# Calculated maximum zone-centre phonon frequency without LO shift and elastic constant C13 of crystals that contain niobium

For 14 crystals that contain niobium, we calculated the maximum zone-centre phonon frequency without LO shift and elastic constant C13 with PET-OMat-S as implemented in UPET.

```
crystal      structure  max. phonon at Γ, no LO shift (cm⁻¹)  C13 (GPa)
NbRuCN             R3m                                   684      136.9
NbAl2Co8Ag        P3m1                                   369      110.9
NbCo4W           P-6m2                                   375      135.1
TaNbO4         P-42_1m                                   725      208.0
TaNbCN             P-6                                   773      142.4
NbV4C5          I4/mmm                                   681      123.3
Hf4NbC5         I4/mmm                                   626      104.5
TiNbCu          P4/nmm                                   255      100.3
ZrTa2Nb2WN6        P-6                                   650      151.9
ZrNbSiB            R3m                                   528      119.7
Li2NbVO6            R3                                   861       59.2
HfNbMo2C2         P3m1                                   624      137.7
Nb3V3Mn2           R3m                                   274      172.2
TiNbCo8W2         P3m1                                   379      129.3
```

The data give no clear sign that the maximum zone-centre phonon frequency without LO shift depends on the elastic constant C13. Of all crystals listed, Li2NbVO6 has the highest maximum zone-centre phonon frequency without LO shift (861 cm⁻¹), while TiNbCu has the lowest maximum zone-centre phonon frequency without LO shift (255 cm⁻¹). The mean maximum zone-centre phonon frequency without LO shift is 374 cm⁻¹ among the 3 crystals that contain cobalt and 607 cm⁻¹ among the others. With elastic constant C13 values of 136.9 GPa and 135.1 GPa, NbRuCN and NbCo4W are close in elastic constant C13. Their maximum zone-centre phonon frequency without LO shift values, 684 cm⁻¹ and 375 cm⁻¹, are clearly apart.